For this part of the report we calculated the minimum direct gap, effective hole mass and effective electron mass of 15 crystals that contain scandium using PBEsol in VASP 6.6.1, and the results are collected in the table.

\begin{tabular}{lrrrr}
\hline
crystal & structure & minimum direct gap (eV) & hole mass (mₑ) & electron mass (mₑ) \\
\hline
NaScTe2 & I4/mcm & 0.78 & 0.530 & 0.617 \\
YSc2Al3N6 & Amm2 & 0.92 & 0.471 & 0.369 \\
ScAlN2 & I4\_1/amd & 0.93 & 0.434 & 0.350 \\
ScN & P6\_3/mmc & 1.04 & 0.330 & 0.331 \\
Sc3Al2InN6 & Amm2 & 1.41 & 0.414 & 0.332 \\
YSc2InN4 & R3m & 1.48 & 0.404 & 0.399 \\
Sc2AlGa3N6 & P3m1 & 1.79 & 0.685 & 0.415 \\
ScBiO3 & P-3m1 & 1.93 & 0.931 & 0.578 \\
ScTaSn2O6 & Amm2 & 2.39 & 0.546 & 0.364 \\
YSc3Al2N6 & Cm & 2.50 & 0.646 & 0.658 \\
LuScAl2O6 & P4/mmm & 2.56 & 0.673 & 0.679 \\
LuSc2AlO6 & P-6m2 & 3.54 & 1.143 & 0.590 \\
Rb2ScInF6 & Fm-3m & 3.63 & 1.093 & 1.221 \\
LuYSc2O6 & P3m1 & 4.12 & 0.836 & 0.985 \\
Sc2HfSiO7 & Cm & 4.67 & 2.961 & 2.215 \\
\hline
\end{tabular}

Crystals with a larger effective hole mass mostly also have a larger effective electron mass. This does not hold for Sc2AlGa3N6 and NaScTe2, though: the effective hole mass of Sc2AlGa3N6 is larger (0.685 mₑ compared with 0.530 mₑ), yet its effective electron mass is smaller than that of NaScTe2 (0.415 mₑ compared with 0.617 mₑ). The 7 crystals that contain nitrogen have a mean effective electron mass of 0.408 mₑ, compared with 0.906 mₑ for the others. The effective electron mass ranges from 0.331 mₑ for ScN up to 2.215 mₑ for Sc2HfSiO7.